## Values of distance to the site's neighbours and change in volume per atom for point defects in crystals that contain gold

The following table covers 8 point defects in crystals that contain gold. It shows their calculated distance to the site's neighbours and change in volume per atom, obtained with r2SCAN in GPAW 26.7.0.

| crystal | crystal structure | defect | mean distance to neighbours (Å) | change in volume (%) |
|---|---|---|---|---|
| Li2GaAu | F-43m | Ge-doped, cell of 32 atoms | 2.675 | 0.009 |
| AuSn | NiAs type | 25% Ti | 2.805 | -4.939 |
| ZnAu | CsCl type | 25% In | 2.812 | 4.919 |
| AgAuTe4 | P2/c | 12.5% Se | 2.849 | -2.329 |
| Ti3Au | Pm-3n | 25% Ag | 2.859 | 0.330 |
| InAuSn2 | P-6m2 | 25% Zn | 2.860 | -0.688 |
| LiAu3 | Cu3Au type | 25% Pd | 2.889 | 1.103 |
| Au | fcc | 12.5% Ga | 2.920 | -1.191 |

The largest change in volume per atom in this set belongs to ZnAu with 25% In, and the smallest change in volume per atom belongs to AuSn with 25% Ti. Their values are 4.919 % and -4.939 %. Put the change in volume per atom column next to the distance to the site's neighbours column and no pattern appears. In this set there is no clear link between them.